The table lists the minimum direct gap, ionisation energy and electron affinity of 16 films with (010) faces. All values were calculated with HSE06@PBE in GPAW. PBEsol was used for the preceding structure relaxation.

| crystal | crystal structure | film | minimum direct gap (eV) | ionisation energy (eV) | electron affinity (eV) |
|---|---|---|---|---|---|
| TaInO4(010) | P2/c | 17.4 Å | 4.901 | 8.261 | 3.4 |
| ZrGeO4(010) | Cmmm | 10.0 Å | 2.654 | 8.198 | 5.6 |
| ZnGeN2(010) | Pna2_1 | 9.6 Å | 3.029 | 6.968 | 4.0 |
| Mg3Se2S(010) | Cmc2_1 | 10.8 Å | 3.728 | 6.886 | 3.2 |
| KCSN(010) | Pbcm | 6.6 Å | 5.510 | 6.877 | 1.4 |
| GaAlN2(010) | Cm | 6.3 Å | 3.597 | 6.767 | 3.2 |
| ZnSiS3(010) | Cc | 16.7 Å | 3.107 | 6.688 | 3.9 |
| TeO2(010) | P2_12_12_1 | 9.9 Å | 4.141 | 6.489 | 2.3 |
| Cd3Se2S(010) | Imm2 | 19.1 Å | 1.851 | 6.327 | 4.5 |
| InAlN2(010) | Pmc2_1 | 17.3 Å | 2.278 | 6.035 | 3.9 |
| Al3SbAsP(010) | Cm | 8.2 Å | 1.958 | 5.707 | 4.0 |
| Sr2CN2Cl2(010) | C2/m | 8.5 Å | 4.340 | 5.646 | 1.3 |
| AlBN2(010) | Cm | 8.1 Å | 3.311 | 5.603 | 2.4 |
| Na2Zn2S3(010) | P2_1/c | 3.5 Å | 3.647 | 5.569 | 1.9 |
| Cs2HfS3(010) | P2_1/m | 3.9 Å | 3.680 | 5.253 | 1.6 |
| SiGe(010) | Imm2 | 7.9 Å, H-capped | 1.802 | 4.918 | 3.1 |

ZrGeO4(010) has the largest electron affinity in the table, at 5.6 eV. Sr2CN2Cl2(010) has the smallest, at 1.3 eV. Crystals with a larger electron affinity mostly have a smaller minimum direct gap. The tendency has exceptions.

TaInO4(010) and Na2Zn2S3(010) do not fit the tendency. The electron affinity is 3.4 eV for TaInO4(010) and 1.9 eV for Na2Zn2S3(010). The minimum direct gap is 4.901 eV for TaInO4(010) and 3.647 eV for Na2Zn2S3(010), so the minimum direct gap of TaInO4(010) is larger. One more exception comes from ZnGeN2(010) and SiGe(010). Although the electron affinity of ZnGeN2(010) is larger at 4.0 eV, compared with 3.1 eV for SiGe(010), the minimum direct gap of ZnGeN2(010) is larger at 3.029 eV, compared with 1.802 eV for SiGe(010).